## A look at the defect formation energy, outward shift of the neighbours and maximum shift of a host atom of point defects in crystals that contain ruthenium

What follows is a table of defect formation energy, outward shift of the neighbours and maximum shift of a host atom for 17 point defects in crystals that contain ruthenium, all of it calculated with PET-MAD-S 1.6 in UPET.

```
crystal      crystal structure                                                                                 defect  defect formation energy (eV)  mean outward shift of neighbours (Å)  max. shift of a host atom (Å)
Ti2TaAl8Ru                Amm2                                      Ta-on-Ti antisite (site 2 of 2), cell of 36 atoms                         0.636                                 0.001                           0.01
YRu2Si2                 I4/mmm                                                            Y vacancy, cell of 24 atoms                         5.132                                 0.000                           0.02
TiNbRuMo                 F-43m                                                    Ti-on-Mo antisite, cell of 32 atoms                        -0.972                                 0.008                           0.04
IrRu                        Cm                                             Ir vacancy (site 4 of 5), cell of 29 atoms                         2.283                                -0.031                           0.05
Pt5Ru3                    C2/m                            Ru-on-Pt antisite (next to 7 Pt and 5 Ru), cell of 24 atoms                        -0.036                                -0.034                           0.05
TiAlRu2                 P4/mmm                                                    Al-on-Ti antisite, cell of 32 atoms                         0.258                                 0.004                           0.06
RuO2                  P4_2/mnm                                                            O vacancy, cell of 23 atoms                         2.108                                -0.065                           0.07
Al3CoRhRu                 Amm2                                                           Rh vacancy, cell of 23 atoms                         2.608                                -0.031                           0.08
LuRu2Si2                I4/mmm                                                    Ru-on-Lu antisite, cell of 25 atoms                         3.911                                -0.007                           0.08
RuSi                 CsCl type                                                           Ru vacancy, cell of 31 atoms                         1.049                                -0.093                           0.09
Ru6WMo                    Amm2  Ru vacancy (site 1 of 4), −4.5% biaxial strain in the (11-20) plane, cell of 31 atoms                         1.974                                -0.033                           0.11
V15Ru                    Pm-3m                                              V vacancy (site 1 of 4), cell of 31 atoms                         3.273                                -0.117                           0.12
BaRu2As2                I4/mmm                                                           Ba vacancy, cell of 24 atoms                         3.478                                -0.012                           0.12
Al2CuRu                 P4/mmm                                                    Ru-on-Cu antisite, cell of 32 atoms                        -1.011                                -0.016                           0.13
RuAsP                   Pmn2_1                                                    As-on-Ru antisite, cell of 24 atoms                         3.622                                 0.115                           0.25
ScRuP                    P-62m                                                     P-on-Ru antisite, cell of 27 atoms                         1.127                                 0.014                           0.32
Al4Ir2Ru2Mo               P3m1                             Al vacancy (next to 1 Ir, 3 Mo and 6 Ru), cell of 35 atoms                         1.299                                -0.236                           1.06
```

The defect formation energy tells me little about the maximum shift of a host atom here. The two do not seem to be related in any clear way. The highest defect formation energy in the table belongs to the Y vacancy in YRu2Si2, at 5.132 eV, and the lowest to the Ru-on-Cu antisite in Al2CuRu, at -1.011 eV. If I separate the 3 crystals that contain titanium from the others, their mean defect formation energy comes to -0.026 eV, compared with 2.201 eV.

Each defect is neutral, and its energy is given for atoms exchanged with the pure elements.